# Computed minimum optical phonon frequency and effective electron mass for crystals that contain tellurium

The following table gives the minimum optical phonon frequency and effective electron mass of 14 crystals that contain tellurium, as calculated with r2SCAN in the unnamed code.

```
crystal             min. optical phonon at Γ (cm⁻¹)  electron mass (mₑ)
ZnBeTeSe (P3m1)                                62.8               0.175
ZnAlSbTe (R3m)                                 48.4               0.144
NaMg2AlTe4 (I-42m)                             46.7               0.207
Mg2AlAgTe4 (I-42m)                             40.6               0.174
GaInHgTe4 (I-4)                                39.1               0.115
NaInTe2 (I4/mcm)                               34.7               0.252
ZnPbTeSe (R3m)                                 24.4               0.436
Zn2Cd3Te5 (R3m)                                22.5               0.098
MgCd4Te3Se2 (R3m)                              22.2               0.110
ZnCdTe2 (P3m1)                                 20.4               0.102
Cd4HgTe3Se2 (R3m)                              17.7               0.053
HgPbTe2 (R3m)                                  10.2               0.121
NaCuTe (P4/nmm)                               -29.3               0.139
SrMoTeO6 (P312)                              -204.2               2.105
```

The minimum optical phonon frequency ranged from -204.2 cm⁻¹ for SrMoTeO6 to 62.8 cm⁻¹ for ZnBeTeSe. The values in the table gave no indication that the effective electron mass depended on the minimum optical phonon frequency in a systematic way.

The phonon frequencies were listed in the table, with imaginary frequencies given as negative numbers. Any such frequency meant that the structure was not stable as given.